## Mean nearest-neighbour distance and density for a set of crystals of space group Cmcm

We calculate the mean nearest-neighbour distance and density of 10 crystals of space group Cmcm. We use rSCAN and run the calculations in VASP 6.6.1. The table below shows the results. The formula fixes the mean atomic mass. The calculations do not produce it.

```
crystal   mean nearest-neighbour distance (Å)  density (g/cm³)  mean atomic mass (u)
Re3B                                   2.2269             19.2                142.36
LaRe2SiC                               2.2388             11.2                110.29
YRe2SiC                                2.2009             10.7                100.28
ScRe2SiC                               2.1704             10.2                 91.49
ReBiO4                                 1.9969              9.5                 76.53
Al3Sb2As                               2.6996              5.1                 66.56
BiSbO4                                 2.0154              8.1                 65.79
NbB                                    2.1499              7.5                 51.86
TiB                                    2.0829              4.6                 29.34
MgSiO3                                 1.8400              4.1                 20.08
```

As a rule, a higher mean atomic mass comes with a higher density. The rule is a tendency, not a law. An exception is Al3Sb2As against BiSbO4: Al3Sb2As has the higher mean atomic mass of the two (66.56 u against 65.79 u), yet its density of 5.1 g/cm³ is lower than that of BiSbO4 (8.1 g/cm³). Al3Sb2As has heavier atoms than BiSbO4, but it is still less dense. The reason is space: 21.62 Å³ per atom for Al3Sb2As, 13.56 Å³ for BiSbO4. With density as mass over volume per atom, the larger volume wins. The series ScRe2SiC 10.2 g/cm³, YRe2SiC 10.7 g/cm³, LaRe2SiC 11.2 g/cm³ changes one element down a group. The density grows at every step.